## Formation energy, volume per atom and maximum atomic spin moment for a set of crystals of space group Fmmm

Listed below are the formation energy, volume per atom and maximum atomic spin moment of 15 crystals of space group Fmmm, as calculated with PBE in VASP 6.6.1. Unlike the other columns, the mean atomic mass was not calculated but taken from the formula.

| crystal | formation energy (eV/atom) | volume per atom (Å³) | max. spin moment of an atom (μB) | mean atomic mass (u) |
|---|---|---|---|---|
| Ca5Ni14B10 | -0.33 | 11.20 | 0.0 | 39.0 |
| FeNiB | -0.25 | 8.91 | 1.8 | 41.8 |
| CoNiB | -0.26 | 8.69 | 0.7 | 42.8 |
| Sr5Mn14B6C4 | 0.07 | 12.41 | 2.1 | 45.5 |
| Y3Mn8C6 | -0.17 | 11.14 | 1.6 | 45.8 |
| Sr5Ni14B10 | -0.18 | 12.10 | 0.0 | 47.2 |
| Li4TlCo | 0.01 | 17.02 | 1.5 | 48.5 |
| MnFe4Co6Ni5 | -0.01 | 11.21 | 2.8 | 57.8 |
| La3Fe2Ru6C6 | -0.08 | 12.80 | 0.0 | 71.0 |
| La3Co2Rh6B6 | -0.62 | 13.55 | 0.0 | 71.6 |
| Y3Fe4Os4C6 | 0.03 | 12.16 | 0.0 | 77.8 |
| FeWB | -0.14 | 11.06 | 1.9 | 83.5 |
| SrCo4Pb2 | 0.16 | 19.27 | 1.5 | 105.4 |
| Cr2CdBi | 0.46 | 20.52 | 3.4 | 106.3 |
| FeRh3Pb5 | 0.07 | 21.74 | 2.4 | 155.6 |

A higher mean atomic mass usually goes with a larger volume per atom in this table, with some exceptions. Not every pair follows this. FeWB has a higher mean atomic mass than Sr5Mn14B6C4, 83.5 u against 45.5 u, yet its volume per atom is smaller: 11.06 Å³ against 12.41 Å³. Of all entries, FeRh3Pb5 has the largest volume per atom (21.74 Å³) and CoNiB the smallest (8.69 Å³).

Densities here are usually slightly too low, because PBE gives volumes slightly larger than measured. Some of these crystals exist only on paper. The calculations do not tell whether all of them can be made.